## Calculated minimum direct gap, ionisation energy and electron affinity of films with (11-20) faces

Calculated minimum direct gap, ionisation energy and electron affinity are given below for 14 films with (11-20) faces. All values were obtained with PBE using CP2K. Structural relaxation was carried out separately, with PBEsol, before these values were calculated.

```
crystal,crystal structure,film,minimum direct gap (eV),ionisation energy (eV),electron affinity (eV)
SrCaO2(11-20),P-6m2,6.8 Å,1.108,2.1,1.01
ScAlTeC(11-20),R3m,15.2 Å,0.541,4.6,4.07
VAlC2(11-20),R3m,9.8 Å,0.865,4.6,3.85
GaAlSb2(11-20),P3m1,8.7 Å,1.296,4.9,3.92
Si2PbC3(11-20),P3m1,6.6 Å,0.393,5.0,4.62
GaIn2SbAs2(11-20),P3m1,4.3 Å,1.582,5.1,3.68
GaInSbP(11-20),R3m,4.2 Å,1.658,5.1,3.62
ScAlP2(11-20),P3m1,8.0 Å,1.435,5.2,3.75
Cs2NaBr3(11-20),P-3m1,7.1 Å,3.616,5.3,1.68
Cd5Se2S3(11-20),R3m,6.3 Å,1.730,5.8,4.04
Zn3SeS2(11-20),P3m1,5.8 Å,2.341,5.9,3.59
Li2NbBiO6(11-20),R-3,5.2 Å,1.390,6.9,5.53
LiNbO3(11-20),R-3,7.8 Å,3.894,7.0,3.19
NaNbO3(11-20),R3c,8.2 Å,2.911,7.2,4.32
```

Crystals with a larger minimum direct gap generally have a higher ionisation energy as well, though not without exception. SrCaO2(11-20) does not follow this pattern: its minimum direct gap is larger than that of Si2PbC3(11-20) (1.108 eV against 0.393 eV), yet its ionisation energy is lower (2.1 eV against 5.0 eV).